Calculated maximum atomic spin moment, density and mean nearest-neighbour distance for crystals of three elements

Below are 6 crystals of three elements. We calculated their maximum atomic spin moment, density and mean nearest-neighbour distance with MS-B86bl, using VASP 6.6.1.

| crystal | structure | max. spin moment of an atom (μB) | density (g/cm³) | mean nearest-neighbour distance (Å) |
|---|---|---|---|---|
| FeSiGe | I4/mmm | 0.2 | 6.58 | 2.3726 |
| BaRuO3 | cubic perovskite | 1.4 | 7.22 | 2.1865 |
| Pr2SeO2 | P-3m1 | 1.9 | 6.70 | 2.5194 |
| Pr2TeO2 | P-3m1 | 1.9 | 6.91 | 2.5636 |
| MnCo2Pb | Heusler | 3.5 | 11.28 | 2.6286 |
| GdMg2Pt9 | R-3m | 6.8 | 15.66 | 2.7249 |

Crystals with a larger maximum atomic spin moment tend to have a larger mean nearest-neighbour distance as well. Compare BaRuO3 (maximum atomic spin moment 1.4 μB, mean nearest-neighbour distance 2.1865 Å) with FeSiGe (maximum atomic spin moment 0.2 μB, mean nearest-neighbour distance 2.3726 Å). BaRuO3 has the larger maximum atomic spin moment, yet the smaller mean nearest-neighbour distance. GdMg2Pt9 has the largest mean nearest-neighbour distance in the table, with 2.7249 Å. BaRuO3 has the smallest mean nearest-neighbour distance, with 2.1865 Å.